Crystals that contain bismuth: densities of states at the Fermi level

The 13 crystals that contain bismuth in this table are compared by densities of states at the Fermi level. The calculations used PBE and were run in Quantum ESPRESSO. The mean atomic masses are determined by the formulas, not by the calculations.

```
crystal	DOS at the Fermi level (states/eV per atom)	mean atomic mass (u)
AuBi4 (P4/nbm)	0.600	207
PtBi4 (P4/nbm)	0.456	206
NiBi4 (P4/nbm)	0.508	179
Cd2BiBr (P-6m2)	0.489	128
ZnAlCuBi2 (Pmmm)	0.457	115
LaFeBiO (P4/nmm)	0.593	105
Cu2BiBr (P-6m2)	0.307	104
BiO2 (fluorite)	0.774	80
TiAlBi2O6 (P4/mmm)	0.309	59
TiRu2BiO6 (R3)	1.091	55
BiVO4 (P-4m2)	0.166	54
TiFe2BiO6 (R3)	1.229	46
TiMn2BiO6 (R3)	0.506	46
```

Knowing the density of states at the Fermi level of a crystal in this table does not allow a useful estimate of its mean atomic mass. The 4 crystals that contain titanium have a mean density of states at the Fermi level of 0.784 states/eV per atom. For the others the mean is 0.483 states/eV per atom. Similar densities of states at the Fermi level do not imply similar mean atomic masses. AuBi4 has a density of states at the Fermi level of 0.600 states/eV per atom and LaFeBiO one of 0.593 states/eV per atom, yet their mean atomic masses are 207 u and 105 u.